## Calculated shear modulus and elastic constant C13 of crystals of space group P-3m1

This table collects calculated shear modulus and elastic constant C13 for 14 crystals of space group P-3m1, obtained with PET-OMat-S in UPET 0.3.1.

```
crystal     shear modulus (GPa)  C13 (GPa)
Hf2NbCN2                  152.4        175
Co2NiGe6                   37.1        103
MnCo2RuPb2                 40.1        100
MnCo2RuSn2                 64.3        109
LuSc2N3                   142.9         85
LuScMn2O6                  69.1        126
CaV2As2                    30.6         51
MnCo2RuGe2                 73.8        126
Cs4CuRhC4                  11.1          6
NbMnSb2                    50.5         74
NbCrRu4N6                  70.9        176
TiMo2N3                   192.3        215
W2MoO9                    131.8        154
Nb2BiAsS4                  29.8         44
```

Most crystals with a higher shear modulus also show a higher elastic constant C13. The tendency does not hold for LuSc2N3 and LuScMn2O6. Although LuSc2N3 has a higher shear modulus, 142.9 GPa against 69.1 GPa, its elastic constant C13 of 85 GPa is lower than the 126 GPa of LuScMn2O6. The 4 crystals that contain nitrogen have a mean shear modulus of 139.6 GPa. The others have a mean shear modulus of 53.8 GPa.